# Point defects in crystals that contain magnesium, with maximum atomic spin moment and gap between filled and empty levels

Given below are maximum atomic spin moment and gap between filled and empty levels of 13 point defects in crystals that contain magnesium, as calculated with HSEsol using VASP. Structures were relaxed beforehand with PBEsol, not with the method used here.

\begin{tabular}{lrrrr}
\hline
crystal & crystal structure & defect & max. spin moment of an atom (μB) & gap between filled and empty levels (eV) \\
\hline
Mg2TiO4 & spinel & 3.12\% Cl & 0.61 & 2.39 \\
MgTiO3 & R-3 & 16.7\% N & 0.57 & 2.22 \\
Mg3Zn4O7 & Cm & 7.14\% N & 0.55 & 1.56 \\
MgZnCdO3 & Cm & N-doped, cell of 24 atoms & 0.51 & 1.55 \\
MgSiO3 & C2/m & 25\% Al & 0.50 & 1.66 \\
Mg4Zn3O7 & R-3m & 11.1\% Au & 0.49 & 1.78 \\
MgZnO2 & P3m1 & Zn vacancy, cell of 35 atoms & 0.34 & 0.06 \\
MgZn2S3 & P3m1 & Zn vacancy (site 2 of 2), cell of 23 atoms & 0.33 & 0.08 \\
MgO & rock salt & P-doped, cell of 32 atoms & 0.33 & 0.00 \\
Mg5ZnO6 & Cmmm & Mg vacancy (site 1 of 3), cell of 23 atoms & 0.30 & 0.00 \\
MgTe & wurtzite & Sb-doped, cell of 36 atoms & 0.29 & 0.56 \\
KNaMg2As2 & P4mm & K vacancy, cell of 23 atoms & 0.12 & 0.00 \\
Mg3Sb2 & C2/m & Mg vacancy (6-fold site), −2\% biaxial strain in the (10-10) plane, cell of 29 atoms & 0.00 & 0.00 \\
\hline
\end{tabular}

Where the maximum atomic spin moment is larger, the gap between filled and empty levels is usually larger as well. The trend is not followed by P-doped MgO and Sb-doped MgTe. The maximum atomic spin moment of P-doped MgO is larger (0.33 μB, against 0.29 μB for Sb-doped MgTe), while the gap between filled and empty levels of P-doped MgO, at 0.00 eV, is smaller than the 0.56 eV of Sb-doped MgTe. One more exception concerns Mg3Zn4O7 with 7.14% N and Mg4Zn3O7 with 11.1% Au. The maximum atomic spin moment is larger for Mg3Zn4O7 with 7.14% N (0.55 μB) than for Mg4Zn3O7 with 11.1% Au (0.49 μB), while the gap between filled and empty levels of Mg3Zn4O7 with 7.14% N (1.56 eV) is smaller than that of Mg4Zn3O7 with 11.1% Au (1.78 eV). Averaged over the 9 crystals that contain oxygen, the gap between filled and empty levels is 1.25 eV. Over the remaining crystals it is 0.16 eV.